Density of states near the Fermi level, volume per atom and Fermi velocity of crystals of space group R3m, calculated values

Here are the calculated density of states near the Fermi level, volume per atom and Fermi velocity for 10 crystals of space group R3m, obtained with PBEsol in the unnamed plane-wave code. For completeness: the mean atomic mass is derived from the formula alone.

```
crystal  mean atomic mass (u)  DOS within 0.2 eV of the Fermi level (states/eV per atom)  volume per atom (Å³)  mean Fermi velocity (×10⁵ m/s)
NbVSiC                     46                                                        0.9                  12.6                           3.482
ZrVC                       51                                                        0.8                  13.5                           3.072
TiVSiC                     35                                                        0.8                  12.0                           2.835
ZrNbC                      65                                                        0.7                  15.2                           3.822
ZrTaSiC                    78                                                        0.6                  14.7                           4.286
NaTiO2                     26                                                        0.5                  10.5                           3.434
InCuO2                     53                                                        0.4                  13.5                           1.916
CdGeAsP                    73                                                        0.4                  24.1                           3.887
Au2BiCl                   160                                                        0.3                  26.0                           5.603
Au2PCl                    115                                                        0.3                  21.6                           5.651
```

As a tendency, a higher mean atomic mass goes with a larger volume per atom. An exception is ZrTaSiC: its mean atomic mass is higher than that of ZrNbC (78 u against 65 u), yet its volume per atom is smaller (14.7 Å³ against 15.2 Å³). Split the table by whether the crystals contain carbon: the 5 that do average 13.6 Å³ in volume per atom, the others 19.1 Å³.